### Computed gap between filled and empty levels and maximum atomic spin moment for chromium-doped crystals

The table lists the gap between filled and empty levels and maximum atomic spin moment of 8 chromium-doped crystals, calculated with HSE06 in the unnamed code. All crystal structures had previously been relaxed using r2SCAN.

| crystal | crystal structure | defect | gap between filled and empty levels (eV) | max. spin moment of an atom (μB) |
|---|---|---|---|---|
| BiFeO3 | R3c | Cr-doped, cell of 30 atoms | 2.96 | 4.1 |
| MgO | rock salt | Cr-doped, cell of 54 atoms | 2.90 | 3.3 |
| Ni2SiO4 | spinel | Cr-doped, cell of 28 atoms | 2.82 | 1.8 |
| SnO2 | P4_2/mnm | Cr-doped, cell of 24 atoms | 2.25 | 1.9 |
| CaV2O5 | Pmmn | Cr-doped, cell of 32 atoms | 2.18 | 1.7 |
| Cu2ZnSnS4 | I-42m | Cr-doped, cell of 40 atoms | 1.04 | 3.5 |
| CuSbS2 | Pnma | Cr-doped, cell of 32 atoms | 0.83 | 3.9 |
| NiMoO4 | P2/c | Cr-doped, cell of 24 atoms | 0.00 | 2.6 |

Sorting by the gap between filled and empty levels gives no clear order in the maximum atomic spin moment. Among these crystals, the maximum atomic spin moment is largest for Cr-doped BiFeO3 (4.1 μB) and smallest for Cr-doped CaV2O5 (1.7 μB).